All entries in the table below, the band gap and energy above the bulk of 7 sheets that contain sulfur, are results of calculations with rVV10 performed in Quantum ESPRESSO 7.5.

```
crystal          form  band gap (eV)  energy above the bulk (J/m²)
SnS          3 layers            1.1                          0.57
GeS          5 layers            1.4                          0.57
Ge2SeS       3 layers            1.1                          0.56
PdS2         4 layers            0.2                          0.55
NbS2         3 layers            0.0                          0.50
HfS2         4 layers            0.4                          0.38
TiS5     single layer            0.0                          0.35
```

On the whole, the energy above the bulk is higher in crystals whose band gap is larger, although not in every case. The tendency breaks down for HfS2 and PdS2: HfS2 has the larger band gap of the two (0.4 eV against 0.2 eV), yet its energy above the bulk (0.38 J/m²) is lower than that of PdS2 (0.55 J/m²).